### Reading a table of band gap and formation energy for crystals that contain oxygen

We calculated the band gap and formation energy of 10 crystals that contain oxygen with PBE, running the calculations in the unnamed code. The table gathers the results.

| crystal | structure | band gap (eV) | formation energy (eV/atom) |
|---|---|---|---|
| La4Zr3HfO14 | R-3m | 4.0 | -3.5036 |
| BaZrO3 | I4/mcm | 3.2 | -3.2842 |
| CsLaZrHfO6 | Cm | 3.1 | -3.1353 |
| ZrHf2NbO8 | R3m | 0.0 | -3.0781 |
| NaLiTa2O6 | R32 | 3.0 | -2.6496 |
| LaAl2BiO6 | R32 | 2.7 | -2.6490 |
| Sr2MgNb2PbO9 | P-3m1 | 2.9 | -2.6369 |
| RbYV2O6 | P4/mmm | 0.0 | -2.5066 |
| SrCaGe2O6 | P4/mmm | 0.2 | -2.1490 |
| Zr2N2O | I4/mmm | 1.6 | -2.1231 |

Scanning the formation energy column, you will find the largest value for Zr2N2O, at -2.1231 eV/atom, and the smallest for La4Zr3HfO14, at -3.5036 eV/atom. A crystal with a higher formation energy will, more often than not, have a smaller band gap. Sr2MgNb2PbO9 and ZrHf2NbO8 run against this tendency. Sr2MgNb2PbO9 has the higher formation energy of the two (-2.6369 eV/atom and -3.0781 eV/atom), while its band gap is larger (2.9 eV and 0.0 eV). The 3 crystals that contain hafnium have a mean formation energy of -3.2390 eV/atom. For the others the mean is -2.5712 eV/atom. As a rule, band gaps from PBE come out smaller than the measured ones.